Crystals of four elements, computed longitudinal speed of sound, elastic constant C33 and lattice thermal conductivity at 300 K

The table lists longitudinal speed of sound, elastic constant C33 and lattice thermal conductivity at 300 K for 15 crystals of four elements, calculated with PET-MAD-S 1.6 in UPET.

```
crystal      structure  longitudinal speed of sound (km/s)  C33 (GPa)  lattice thermal conductivity at 300 K (W/(m K))
ScAlGaN3          P3m1                               9.076        534                                             10.2
ScAl2GaN4        P-42m                               8.654        258                                             79.2
ScAl2InN4          I-4                               7.890        212                                             37.0
LuScInN3          I4mm                               6.477        322                                             13.7
GaB2SbAs2         P3m1                               5.816        230                                             52.7
AlGa4As2P3         R3m                               5.558        151                                             28.6
MgZn2SeS2        I-4m2                               5.175         88                                             14.9
Zn3Cd2SeS4       I-4m2                               4.538         90                                              4.6
CuGeAsSe           R3m                               4.414        131                                             11.5
Al2GaInSb4       P-4m2                               4.062         70                                             15.6
GaIn2SbAs2        P3m1                               3.936        101                                             10.4
Rb2Mg2SbP         P4mm                               3.794         37                                              2.5
Zn3CdTe2Se2       P3m1                               3.720        100                                              5.0
Cd2HgSeS2        I-4m2                               3.497         62                                              1.2
Tl2CuAgTe4         I-4                               2.996         52                                              2.8
```

Longitudinal speed of sound and lattice thermal conductivity at 300 K tend to rise together: where longitudinal speed of sound is higher, lattice thermal conductivity at 300 K is usually higher. ScAlGaN3 and AlGa4As2P3 go against this tendency. ScAlGaN3 has the higher longitudinal speed of sound (9.076 km/s against 5.558 km/s), yet its lattice thermal conductivity at 300 K is lower: 10.2 W/(m K) against 28.6 W/(m K). Of all entries, ScAl2GaN4 shows the highest lattice thermal conductivity at 300 K (79.2 W/(m K)) and Cd2HgSeS2 the lowest (1.2 W/(m K)). For the 6 crystals that contain gallium, the mean lattice thermal conductivity at 300 K comes to 32.8 W/(m K). The other crystals give 10.4 W/(m K).